# Computed shear modulus and Debye temperature for crystals that contain cadmium

The table below lists the shear modulus and Debye temperature of 20 crystals that contain cadmium, calculated with PET-MAD-S 1.6+D3(BJ) in UPET. As a quantity determined by the formula, the mean atomic mass is not among the calculated results.

| crystal | structure | shear modulus (GPa) | elastic Debye temperature (K) | mean atomic mass (u) |
|---|---|---|---|---|
| Cd2SiGeAs4 | I-4 | 31.39 | 277.9 | 78.2 |
| CdGeAs2 | I-42d | 29.58 | 262.0 | 83.7 |
| Be2Cd2SeS3 | Pmm2 | 28.45 | 314.2 | 52.2 |
| GaCd2CuS4 | I-42m | 21.82 | 259.8 | 60.8 |
| Zn2Cd2SeS3 | R3m | 21.08 | 246.7 | 66.3 |
| Zn2Cd3Se2S3 | R3m | 19.38 | 228.5 | 72.2 |
| Mg3CdSe2S2 | Cm | 18.21 | 265.1 | 50.9 |
| AlCd2AgS4 | I-42m | 17.74 | 236.8 | 61.0 |
| Mg2Cd2SeS3 | Pmm2 | 17.51 | 247.7 | 56.1 |
| CdCu4HgSn2Te8 | Amm2 | 15.50 | 168.7 | 114.1 |
| ZnCd4Te3Se2 | R3m | 15.24 | 174.5 | 105.6 |
| ZnCd2Te3 | Cmc2_1 | 15.17 | 170.2 | 112.2 |
| Cd4TeSe3 | P-43m | 14.21 | 171.2 | 101.8 |
| Cd8TeSe7 | P3m1 | 13.81 | 170.8 | 98.7 |
| Cd3HgSe2S2 | Pmm2 | 13.66 | 171.3 | 95.0 |
| Cd2TeSe | P-4m2 | 13.48 | 163.4 | 107.8 |
| Cd6Te4SeS | C222 | 13.10 | 161.3 | 108.0 |
| Cd2Hg2SeS3 | Pmm2 | 12.48 | 159.1 | 100.1 |
| Cd2Hg2Te3Se | Cm | 10.51 | 130.1 | 136.0 |
| Cd3Hg2Te5 | R3m | 9.99 | 127.0 | 137.6 |

The highest shear modulus belongs to Cd2SiGeAs4 (31.39 GPa), the lowest to Cd3Hg2Te5 (9.99 GPa). A higher shear modulus tends to go with a higher Debye temperature, although the relation is not strict. The tendency does not hold for CdCu4HgSn2Te8 and Cd3HgSe2S2: CdCu4HgSn2Te8 has the higher shear modulus of the two, 15.50 GPa against 13.66 GPa, but its Debye temperature, 168.7 K, is lower than that of Cd3HgSe2S2, 171.3 K. The 9 crystals that contain tellurium have a mean shear modulus of 13.45 GPa, compared with 21.03 GPa for the rest.